Below are the minimum direct gap and effective hole mass of 6 sheets that contain selenium. The values are results of LDA calculations carried out with PySCF 2.15.1. Structural relaxation had been carried out beforehand with r2SCAN+D3(BJ).

```json
[
  {"crystal": "AgSbP2Se6", "form": "2 layers", "minimum direct gap (eV)": 1.3, "hole mass (mₑ)": 0.85},
  {"crystal": "Sb4Se3S3", "form": "2 layers", "minimum direct gap (eV)": 0.9, "hole mass (mₑ)": 0.76},
  {"crystal": "Sn4Se5S3", "form": "2 layers", "minimum direct gap (eV)": 0.8, "hole mass (mₑ)": 0.39},
  {"crystal": "WTeSe", "form": "single layer", "minimum direct gap (eV)": 1.4, "hole mass (mₑ)": 0.45},
  {"crystal": "Sn3Se2S4", "form": "single layer", "minimum direct gap (eV)": 1.4, "hole mass (mₑ)": 0.43},
  {"crystal": "Sb4Te2Se3S", "form": "single layer", "minimum direct gap (eV)": 1.0, "hole mass (mₑ)": 0.53}
]
```

The values show no clear connection between minimum direct gap and effective hole mass.